Results for point defects in crystals that contain indium: change in volume per atom and distance to the site's neighbours

Using the unnamed code at the PBEsol level, we calculated the change in volume per atom and distance to the site's neighbours of 13 point defects in crystals that contain indium. The results are tabulated below.

\begin{tabular}{lrrrr}
\hline
crystal & crystal structure & defect & change in volume (\%) & mean distance to neighbours (Å) \\
\hline
GaInO3 & P6\_3/mmc & 7.14\% Al & -0.394 & 1.88 \\
AlGa2In3N6 & P3m1 & Fe-doped, cell of 36 atoms & 0.064 & 1.99 \\
Na3InP2O8 & C2/m & Se-doped, cell of 42 atoms & 4.502 & 2.19 \\
CuInS2 & I-42d & 12.5\% Mo & 2.162 & 2.28 \\
InCuSe2 & I-42d & 25\% Ni & -0.845 & 2.31 \\
GaIn6P7 & R3m & 5.56\% Ge & -0.501 & 2.40 \\
Ga2In3As5 & R3m & Zn-doped, cell of 30 atoms & -1.957 & 2.43 \\
La2Al3In & Pmm2 & Ge-doped, cell of 24 atoms & 3.693 & 2.56 \\
Al2In5Sb3As4 & R3m & Ga-doped, cell of 42 atoms & 0.050 & 2.62 \\
InSb & zinc blende & W-doped, cell of 32 atoms & -1.058 & 2.62 \\
ZnInAsTe & R3m & Br-doped, cell of 28 atoms & 1.226 & 2.82 \\
GaInSb2 & P3m1 & Pb-doped, cell of 36 atoms & 1.096 & 2.91 \\
In2Pt & antifluorite & 12.5\% Sn & 3.260 & 2.96 \\
\hline
\end{tabular}

In2Pt with 12.5% Sn tops the table for distance to the site's neighbours with 2.96 Å, while GaInO3 with 7.14% Al comes last with 1.88 Å. Within this set, knowing the change in volume per atom of a crystal says little about its distance to the site's neighbours. Averaged over the 3 crystals that contain antimony, the distance to the site's neighbours is 2.72 Å. The remaining crystals average 2.38 Å.